In the table below are the change in volume per atom and distance to the site's neighbours of 12 point defects in crystals that contain nitrogen. These values were not taken from elsewhere but calculated by us with MS2 in GPAW.

```
crystal,crystal structure,defect,change in volume (%),mean distance to neighbours (Å)
ZrHf5N6,C2/m,16.7% O,0.27,2.3314
Al2GaN3,P3m1,"As-doped, cell of 24 atoms",7.33,2.2340
ZrN,rock salt,12.5% Li,-1.65,2.3015
AlN,wurtzite,25% Zn,2.93,1.9836
Al3GaP2N2,Pm,"Sb-doped, cell of 32 atoms",2.17,2.5225
GaN,wurtzite,"C-doped, cell of 36 atoms",0.65,1.9856
Ti2AlN,P6_3/mmc,25% Pb,18.79,3.0793
Al5InN6,P3m1,16.7% C,2.85,2.0113
Ca2N,R-3m,25% C,4.55,2.4927
Al2PN,P3m1,25% Cd,2.24,2.2038
ZrTaCN,R3m,"25% Nb, +4.5% biaxial strain in the (0001) plane",0.14,2.3011
GaAlN2,P-4m2,25% O,2.44,1.9486
```

The largest change in volume per atom in the table belongs to Ti2AlN with 25% Pb (18.79 %), and the smallest to ZrN with 12.5% Li (-1.65 %). Within this set, the change in volume per atom does not follow the distance to the site's neighbours in any recognisable way. If we group together the 3 crystals that contain zirconium, their mean change in volume per atom comes to -0.41 %, while the other crystals average 4.88 %.